Calculated formation energy, net spin moment per atom, volume per atom and density of crystals of space group R-3m that contain oxygen

This table holds calculated formation energy, net spin moment per atom, volume per atom and density for 9 crystals of space group R-3m that contain oxygen. I ran the calculations in SIESTA at the WC level.

| crystal | formation energy (eV/atom) | net moment per atom (μB) | volume per atom (Å³) | density (g/cm³) |
|---|---|---|---|---|
| SrMn4O8 | -2.163 | 0.77 | 12.42 | 4.5 |
| BaMn4O8 | -2.163 | 0.77 | 13.21 | 4.7 |
| CaMn4O8 | -2.152 | 0.77 | 11.63 | 4.3 |
| MgMn4O8 | -2.019 | 0.77 | 10.41 | 4.6 |
| Mn4ZnO8 | -1.792 | 0.88 | 10.63 | 5.0 |
| CuCrO2 | -1.512 | 0.75 | 10.74 | 5.7 |
| NiCuO2 | -0.762 | 0.24 | 10.14 | 6.3 |
| NiAgO2 | -0.670 | 0.21 | 11.20 | 7.4 |
| NiAuO2 | -0.624 | 0.22 | 11.26 | 10.6 |

The density of NiAuO2, 10.6 g/cm³, is the highest in the table, and that of CaMn4O8, 4.3 g/cm³, is the lowest. In most pairs of crystals, the one with the higher density also has the higher formation energy. The tendency does not hold for BaMn4O8 and CaMn4O8. The density of BaMn4O8 is higher (4.7 g/cm³ against 4.3 g/cm³), but its formation energy (-2.163 eV/atom) is lower than that of CaMn4O8 (-2.152 eV/atom). The density shows no steady trend as the changing element moves down its group (MgMn4O8 4.6 g/cm³, CaMn4O8 4.3 g/cm³, SrMn4O8 4.5 g/cm³, BaMn4O8 4.7 g/cm³).